The table lists 8 crystals that contain tin with their minimum direct gap, effective hole mass and effective electron mass, calculated with PBEsol in CP2K 2026.2. The crystal structures had been relaxed beforehand with r2SCAN. Mean atomic masses are taken from the formulas, not from the calculations.

<table>
<tr><th>crystal</th><th>structure</th><th>minimum direct gap (eV)</th><th>mean atomic mass (u)</th><th>hole mass (mₑ)</th><th>electron mass (mₑ)</th></tr>
<tr><td>Na2WSnO6</td><td>R-3</td><td>3.05</td><td>44.5</td><td>3.4</td><td>0.583</td></tr>
<tr><td>NaScSn2O6</td><td>P4/mmm</td><td>2.23</td><td>40.1</td><td>1.8</td><td>0.228</td></tr>
<tr><td>GeSn3O8</td><td>Pmmm</td><td>0.63</td><td>46.4</td><td>1.6</td><td>0.160</td></tr>
<tr><td>GeSnO4</td><td>P2_1/c</td><td>0.94</td><td>42.6</td><td>1.5</td><td>0.181</td></tr>
<tr><td>Si2GeSnO8</td><td>Immm</td><td>2.51</td><td>31.3</td><td>1.3</td><td>0.304</td></tr>
<tr><td>BaSrTiSnO6</td><td>Pmmm</td><td>2.87</td><td>48.8</td><td>1.1</td><td>0.387</td></tr>
<tr><td>MgSn2TeO6</td><td>Fm-3m</td><td>2.12</td><td>48.5</td><td>0.5</td><td>0.476</td></tr>
<tr><td>TiSnPb2O6</td><td>Fm-3m</td><td>2.46</td><td>67.7</td><td>0.5</td><td>0.272</td></tr>
</table>

Na2WSnO6 has the largest minimum direct gap (3.05 eV) and GeSn3O8 the smallest minimum direct gap (0.63 eV). The effective electron mass and the minimum direct gap tend to increase together. MgSn2TeO6 and Si2GeSnO8 run against this. MgSn2TeO6 has the larger effective electron mass (0.476 mₑ against 0.304 mₑ), but its minimum direct gap, 2.12 eV, is smaller than the 2.51 eV of Si2GeSnO8. A mean minimum direct gap of 1.36 eV is found for the 3 crystals that contain germanium, against 2.55 eV for the rest.